The following table gives ionisation energy and electron affinity for 6 films that contain germanium. These are calculated values, obtained with VASP at the PBE+D3 level. The geometries used here are those obtained from an earlier relaxation with PBE.

| crystal | crystal structure | film | ionisation energy (eV) | electron affinity (eV) |
|---|---|---|---|---|
| GeSnO4(001) | P2_1/c | 7.7 Å | 7.215 | 6.0 |
| Ge3N4(0001) | P6_3/m | 4.7 Å | 6.102 | 5.8 |
| Si2GeN4(010) | P2_1/m | 4.5 Å | 5.939 | 5.4 |
| SiGeSn2(001) | C2/m | 22.5 Å, H-capped | 4.290 | 4.3 |
| MgGeN2(11-20) | P3m1 | 6.5 Å | 5.074 | 4.1 |
| CaGaGeH(11-20) | P3m1 | 10.4 Å | 4.160 | 3.6 |

For ionisation energy, the extremes are GeSnO4(001) at 7.215 eV and CaGaGeH(11-20) at 4.160 eV, the former being the highest and the latter the lowest in the table. On the whole, crystals with a higher ionisation energy also have a larger electron affinity. MgGeN2(11-20) and SiGeSn2(001) are an exception: the ionisation energy of MgGeN2(11-20) is higher (5.074 eV against 4.290 eV), but its electron affinity of 4.1 eV is smaller than that of SiGeSn2(001) (4.3 eV).